# Results for point defects in crystals that contain phosphorus: density of states near the Fermi level, outward shift of the neighbours and defect formation energy

For 7 point defects in crystals that contain phosphorus, the table gives the density of states near the Fermi level, outward shift of the neighbours and defect formation energy. These are calculated values, obtained with PBEsol in the unnamed plane-wave code.

```json
[
  {"crystal": "Cr2WP3", "crystal structure": "P-6m2", "defect": "W-on-Cr antisite, cell of 24 atoms", "DOS within 0.4 eV of the Fermi level (states/eV per atom)": 0.525, "mean outward shift of neighbours (Å)": 0.07, "defect formation energy (eV)": 0.47},
  {"crystal": "Hf2AsP", "crystal structure": "P6_3/mmc", "defect": "As-on-P antisite, cell of 32 atoms", "DOS within 0.4 eV of the Fermi level (states/eV per atom)": 0.241, "mean outward shift of neighbours (Å)": 0.07, "defect formation energy (eV)": 0.90},
  {"crystal": "Ba3Zn2Au2P4", "crystal structure": "P-3m1", "defect": "Ba vacancy (next to 6 Au and 6 P), cell of 32 atoms", "DOS within 0.4 eV of the Fermi level (states/eV per atom)": 0.142, "mean outward shift of neighbours (Å)": 0.00, "defect formation energy (eV)": 3.29},
  {"crystal": "GaNi7P2", "crystal structure": "I4/mmm", "defect": "Ni vacancy (10-fold site), cell of 49 atoms", "DOS within 0.4 eV of the Fermi level (states/eV per atom)": 0.544, "mean outward shift of neighbours (Å)": -0.01, "defect formation energy (eV)": 1.11},
  {"crystal": "SrPt3P", "crystal structure": "P4/nmm", "defect": "Sr vacancy, cell of 29 atoms", "DOS within 0.4 eV of the Fermi level (states/eV per atom)": 0.400, "mean outward shift of neighbours (Å)": -0.05, "defect formation energy (eV)": 4.00},
  {"crystal": "AlB2AsP2", "crystal structure": "Cm", "defect": "Al vacancy, +3% biaxial strain in the (10-10) plane, cell of 23 atoms", "DOS within 0.4 eV of the Fermi level (states/eV per atom)": 0.159, "mean outward shift of neighbours (Å)": -0.25, "defect formation energy (eV)": -0.78},
  {"crystal": "Ga4In2Sb3P3", "crystal structure": "Pmm2", "defect": "Ga vacancy (next to 4 P), cell of 23 atoms", "DOS within 0.4 eV of the Fermi level (states/eV per atom)": 0.251, "mean outward shift of neighbours (Å)": -0.31, "defect formation energy (eV)": 3.16}
]
```

Sorting the crystals by defect formation energy does not put them in any recognizable order of outward shift of the neighbours. In this table, the Sr vacancy in SrPt3P has the highest defect formation energy, at 4.00 eV, and the Al vacancy in AlB2AsP2 the lowest, at -0.78 eV. Defects are taken as neutral, and atoms removed or added are exchanged with the pure elements.